Calculations with MACE-MPA-0 in MACE were carried out for 12 crystals that contain tin. The table gives the resulting formation energy and volume per atom. The column for mean atomic mass is computed from the formula of each crystal and is independent of the method used.

```json
[
  {"crystal": "MgSnB2O6", "structure": "R-3", "formation energy (eV/atom)": -2.47, "mean atomic mass (u)": 26.1, "volume per atom (Å³)": 9.906},
  {"crystal": "HfSnO4", "structure": "P-4m2", "formation energy (eV/atom)": -2.65, "mean atomic mass (u)": 60.2, "volume per atom (Å³)": 11.506},
  {"crystal": "Mg4ZrSnO8", "structure": "F-43m", "formation energy (eV/atom)": -2.72, "mean atomic mass (u)": 31.1, "volume per atom (Å³)": 11.764},
  {"crystal": "MgSnO2", "structure": "R3m", "formation energy (eV/atom)": -1.85, "mean atomic mass (u)": 43.8, "volume per atom (Å³)": 15.572},
  {"crystal": "Zn2GeSnO6", "structure": "Ima2", "formation energy (eV/atom)": -1.60, "mean atomic mass (u)": 41.8, "volume per atom (Å³)": 16.499},
  {"crystal": "Cu2ZnSnS4", "structure": "I-4", "formation energy (eV/atom)": -0.46, "mean atomic mass (u)": 54.9, "volume per atom (Å³)": 20.389},
  {"crystal": "ScGe4Sn3", "structure": "Pm-3m", "formation energy (eV/atom)": 0.04, "mean atomic mass (u)": 86.5, "volume per atom (Å³)": 23.672},
  {"crystal": "TiSn3Se2S6", "structure": "Cm", "formation energy (eV/atom)": -0.57, "mean atomic mass (u)": 62.9, "volume per atom (Å³)": 23.875},
  {"crystal": "SiSn3O8", "structure": "P3m1", "formation energy (eV/atom)": -1.71, "mean atomic mass (u)": 42.7, "volume per atom (Å³)": 26.068},
  {"crystal": "GeSn3O8", "structure": "P3m1", "formation energy (eV/atom)": -1.42, "mean atomic mass (u)": 46.4, "volume per atom (Å³)": 27.655},
  {"crystal": "SrSn2Pb", "structure": "P4/mmm", "formation energy (eV/atom)": -0.37, "mean atomic mass (u)": 133.1, "volume per atom (Å³)": 30.084},
  {"crystal": "SnPb", "structure": "I-4m2", "formation energy (eV/atom)": 0.09, "mean atomic mass (u)": 163.0, "volume per atom (Å³)": 30.774}
]
```

The volume per atom ranges from 9.906 Å³ for MgSnB2O6 to 30.774 Å³ for SnPb. In general, the formation energy is higher where the volume per atom is larger, with some exceptions. The tendency does not hold for SiSn3O8 and Cu2ZnSnS4: with 26.068 Å³ the volume per atom of SiSn3O8 is larger than the 20.389 Å³ of Cu2ZnSnS4, while the formation energy of SiSn3O8, −1.71 eV/atom, is lower than that of Cu2ZnSnS4, −0.46 eV/atom. Averaged over the 3 crystals that contain magnesium, the volume per atom is 12.414 Å³. For the others, the average is 23.391 Å³.